### A comparison of formation energy and density across crystals that contain nitrogen

This table collects calculated formation energy and density for 11 crystals that contain nitrogen. The calculations were carried out in UPET with PET-OMAD-S. The mean atomic mass was not calculated but simply worked out from each formula.

| crystal | formation energy (eV/atom) | mean atomic mass (u) | density (g/cm³) |
|---|---|---|---|
| YScB4N6 (Cm) | −1.30 | 21.76 | 4.467 |
| YAl4N5 (I4/m) | −1.28 | 26.69 | 4.567 |
| InBN2 (P-4m2) | −0.10 | 38.41 | 6.425 |
| ScAlGaInN4 (P1) | −0.93 | 39.06 | 5.098 |
| Y3Ge6N11 (P4bm) | −0.66 | 42.83 | 5.362 |
| AlGa2In2N5 (C222_1) | −0.50 | 46.61 | 6.084 |
| HfSiGeN4 (Pm) | −0.94 | 47.89 | 6.155 |
| GaInN2 (P4/nmm) | 0.05 | 53.14 | 7.916 |
| NbMo3N4 (Cmmm) | −0.48 | 54.60 | 9.051 |
| GaIn4N5 (Imm2) | −0.10 | 59.90 | 6.799 |
| ZrHfTiN3 (P-3m1) | −1.93 | 59.93 | 9.181 |

In most cases a higher density goes with a higher mean atomic mass. InBN2 and Y3Ge6N11 are a case where the tendency fails, since InBN2 has the higher density (6.425 g/cm³ compared with 5.362 g/cm³) but a mean atomic mass that is lower (38.41 u compared with 42.83 u). It may seem surprising that Y3Ge6N11 is less dense than InBN2 when its atoms are heavier. The explanation is that they take up more room, 13.264 Å³ per atom compared with 9.927 Å³, and since density is mean atomic mass over volume per atom, this is enough to give Y3Ge6N11 the lower density.